Results for crystals that contain oxygen: Young's modulus, transverse speed of sound and bulk modulus

The table lists the Young's modulus, transverse speed of sound and bulk modulus of 10 crystals that contain oxygen, calculated with PET-OMat-S in UPET 0.3.1.

```json
[
  {"crystal": "HfV3O8 (Immm)", "Young's modulus (GPa)": 272.02, "transverse speed of sound (km/s)": 4.25, "bulk modulus (GPa)": 217},
  {"crystal": "Zr3WO8 (P1)", "Young's modulus (GPa)": 232.03, "transverse speed of sound (km/s)": 3.62, "bulk modulus (GPa)": 198},
  {"crystal": "TiTa2NbO8 (Cmmm)", "Young's modulus (GPa)": 230.96, "transverse speed of sound (km/s)": 3.45, "bulk modulus (GPa)": 206},
  {"crystal": "CdCo2Sb2P6O24 (R-3)", "Young's modulus (GPa)": 108.52, "transverse speed of sound (km/s)": 3.38, "bulk modulus (GPa)": 71},
  {"crystal": "IrRuW2O8 (Cmm2)", "Young's modulus (GPa)": 250.15, "transverse speed of sound (km/s)": 3.15, "bulk modulus (GPa)": 236},
  {"crystal": "Na2HfCoO4 (C2/m)", "Young's modulus (GPa)": 151.02, "transverse speed of sound (km/s)": 3.14, "bulk modulus (GPa)": 101},
  {"crystal": "Ta2NbWO8 (C2/m)", "Young's modulus (GPa)": 203.42, "transverse speed of sound (km/s)": 2.98, "bulk modulus (GPa)": 198},
  {"crystal": "BaNi3O4 (Cmmm)", "Young's modulus (GPa)": 105.40, "transverse speed of sound (km/s)": 2.84, "bulk modulus (GPa)": 70},
  {"crystal": "PbO2 (Pbcn)", "Young's modulus (GPa)": 104.13, "transverse speed of sound (km/s)": 2.06, "bulk modulus (GPa)": 103},
  {"crystal": "Li3PdRu3O8 (R-3m)", "Young's modulus (GPa)": 66.33, "transverse speed of sound (km/s)": 2.00, "bulk modulus (GPa)": 101}
]
```

Crystals with a higher transverse speed of sound tend to have a higher Young's modulus as well. TiTa2NbO8 and IrRuW2O8 do not follow this: TiTa2NbO8 has the higher transverse speed of sound (3.45 km/s against 3.15 km/s), but its Young's modulus is lower (230.96 GPa against 250.15 GPa). IrRuW2O8 and Na2HfCoO4 have nearly the same transverse speed of sound (3.15 km/s and 3.14 km/s) but clearly different Young's moduli (250.15 GPa and 151.02 GPa). HfV3O8 marks the upper end of the transverse speed of sound range with 4.25 km/s, and Li3PdRu3O8 the lower end with 2.00 km/s.